### Results for films with (11-20) faces: electron affinity, ionisation energy and minimum direct gap

The table below lists the electron affinity, ionisation energy and minimum direct gap of 20 films with (11-20) faces, all calculated with PBE in GPAW 26.7.0. The structures used here come from an earlier relaxation with PBEsol.

```
crystal,crystal structure,film,electron affinity (eV),ionisation energy (eV),minimum direct gap (eV)
Cd2SeS(11-20),R-3m,7.8 Å,4.9,5.07,0.173
AlIn2Sb2As(11-20),P3m1,6.6 Å,4.5,4.65,0.430
In2CS(11-20),R3m,5.7 Å,4.3,4.73,0.473
AlGaInAs3(11-20),P3m1,6.2 Å,4.7,5.00,0.596
SrZn2SbAs(11-20),P3m1,6.5 Å,3.2,3.82,0.641
Mg3P2(11-20),P-3m1,6.2 Å,3.9,4.63,0.705
SnPbTeSe(11-20),R3m,8.8 Å,3.8,4.56,0.814
GaIn2N3(11-20),P3m1,6.8 Å,4.5,5.31,0.881
Si3SnC4(11-20),P3m1,6.4 Å,4.2,5.06,0.914
In2TlP3(11-20),P3m1,8.4 Å,4.0,5.07,1.081
MgZnCdO3(11-20),P3m1,10.0 Å,4.4,5.62,1.231
RbTiPBr2(11-20),P-6m2,6.3 Å,3.0,4.40,1.476
HgS(11-20),wurtzite,4.2 Å,4.1,5.61,1.515
ZnSiP2(11-20),R3m,3.8 Å,4.2,5.75,1.567
ScCuS2(11-20),P3m1,3.7 Å,3.7,5.30,1.734
AlIn2As3(11-20),P3m1,4.2 Å,3.4,5.14,1.897
Zn2CdHgS4(11-20),P3m1,5.9 Å,3.9,6.01,2.075
CdSe(11-20),wurtzite,4.3 Å,3.7,5.86,2.154
Cd2TeSe(11-20),P3m1,4.4 Å,3.5,5.67,2.195
TiO2(11-20),P6_222,6.7 Å,4.2,6.84,2.679
```

TiO2(11-20) comes out with the highest ionisation energy, at 6.84 eV, while SrZn2SbAs(11-20) has the lowest ionisation energy, at 3.82 eV. There is a rough trend that the minimum direct gap is larger where the ionisation energy is higher. The trend breaks for Cd2SeS(11-20) and RbTiPBr2(11-20). Cd2SeS(11-20) has an ionisation energy of 5.07 eV and RbTiPBr2(11-20) one of 4.40 eV, yet the minimum direct gap is 0.173 eV for Cd2SeS(11-20) and 1.476 eV for RbTiPBr2(11-20), so smaller for Cd2SeS(11-20). Compare Cd2SeS(11-20) and AlIn2As3(11-20). Their ionisation energies are close, 5.07 eV and 5.14 eV, while their minimum direct gaps are clearly apart, 0.173 eV and 1.897 eV.